## Summary of elastic constant C12, volume per atom and maximum zone-centre phonon frequency without LO shift for crystals that contain barium

Listed below are 8 crystals that contain barium together with their elastic constant C12, volume per atom and maximum zone-centre phonon frequency without LO shift. Each value comes from a calculation with PET-MAD-S 1.6 in UPET.

| crystal | C12 (GPa) | volume per atom (Å³) | max. phonon at Γ, no LO shift (cm⁻¹) |
|---|---|---|---|
| BaLi4La (F-43m) | 10.74 | 30.09 | 295.2 |
| BaHfSiCl (R3m) | 47.24 | 26.63 | 301.3 |
| BaSrMg4As4 (P-3m1) | 23.62 | 26.05 | 295.8 |
| BaRh2Sb2 (I4/mmm) | 32.57 | 25.23 | 214.5 |
| BaAg4SbP (R3m) | 54.81 | 23.07 | 221.1 |
| BaNaGaF6 (P312) | 41.88 | 16.07 | 531.4 |
| Ba3HfSn2O9 (P-3m1) | 86.85 | 14.26 | 782.4 |
| BaSnO3 (cubic perovskite) | 82.30 | 14.09 | 608.4 |

- At the upper end of the elastic constant C12 values is Ba3HfSn2O9, with 86.85 GPa. At the lower end is BaLi4La, with 10.74 GPa.
- In most cases, a larger volume per atom goes together with a lower elastic constant C12.
- Compare BaHfSiCl and BaRh2Sb2: the volume per atom is larger for BaHfSiCl (26.63 Å³ as opposed to 25.23 Å³), yet the elastic constant C12 of BaHfSiCl is higher, at 47.24 GPa against 32.57 GPa.